Calculated density of states near the Fermi level and work function of films with (100) faces

This table contains 12 films with (100) faces. Their density of states near the Fermi level and work function were computed with PBE in SIESTA 5.4.2. The crystal structures had previously been relaxed with LDA.

```
crystal            crystal structure                     film  DOS within 0.2 eV of the Fermi level (states/eV per atom)  work function (eV)
TaRe(100)                       Cmmm                    7.9 Å                                                      1.033               3.510
Nb2W2Mo(100)                    C2/m                    6.5 Å                                                      0.994               2.948
VO2(100)                    P4_2/mnm                    6.8 Å                                                      0.845               5.332
ZrHf3N4(100)                    Imm2                    6.2 Å                                                      0.610               3.284
VW3Si3Ge2(100)                     –   12 Å, V at the surface                                                      0.468               3.275
Zn3Al8Tl4Pt3(100)                  –   9 Å, Tl at the surface                                                      0.449               3.802
CaZnBeGe2(100)                P4/nmm                    4.0 Å                                                      0.444               3.686
W3Si4Ge2(100)                      –  12 Å, Si at the surface                                                      0.402               4.530
Co3Pd2PtSeO5(100)                  –  13 Å, Se at the surface                                                      0.386               4.874
TaW3Si3Ge2(100)                    –  12 Å, Ta at the surface                                                      0.376               2.983
Co3Pd2PtSO5(100)                   –   13 Å, S at the surface                                                      0.360               5.093
HfTi5N6(100)                    C2/m                    9.0 Å                                                      0.339               2.839
```

The density of states near the Fermi level shows no clear dependence on the work function among these crystals. Among the crystals listed, TaRe(100) has the highest density of states near the Fermi level, at 1.033 states/eV per atom, and HfTi5N6(100) the lowest, at 0.339 states/eV per atom. Nb2W2Mo(100) and TaW3Si3Ge2(100) have nearly the same work function (2.948 eV and 2.983 eV), but clearly different values of density of states near the Fermi level (0.994 states/eV per atom and 0.376 states/eV per atom).